Calculated with PBE in VASP, the volume per atom and density of 9 crystals that contain zirconium are set out below. Unlike the other values, the mean atomic mass is fixed by the formula and was not calculated.

```
crystal            mean atomic mass (u)  volume per atom (Å³)  density (g/cm³)
ZrHf2Ge3 (P4/mmm)                   111                  26.6              6.9
Zr3F2 (P6/mmm)                       62                  22.2              4.7
ZrTiS3 (P4mm)                        47                  22.1              3.5
ZrPb2O3 (P4/mmm)                     92                  22.1              6.9
Zr2Si (R-3m)                         70                  21.7              5.4
ZrSi3 (P6/mmm)                       44                  16.0              4.6
ZrF (P4/nmm)                         55                  15.5              5.9
CaZr3N2 (P-4m2)                      57                  15.0              6.3
Mg2ZrH6 (Fm-3m)                      16                  11.0              2.4
```

On the whole, a higher mean atomic mass goes with a larger volume per atom. Compare CaZr3N2 with ZrTiS3: the mean atomic mass is 57 u for CaZr3N2 and 47 u for ZrTiS3, so higher for CaZr3N2, whereas the volume per atom of CaZr3N2, 15.0 Å³, is smaller than that of ZrTiS3, 22.1 Å³. The volume per atom ranges from 11.0 Å³ for Mg2ZrH6 to 26.6 Å³ for ZrHf2Ge3.

As is usual for PBE, the volumes here are likely to be slightly too large, and the densities correspondingly slightly too low.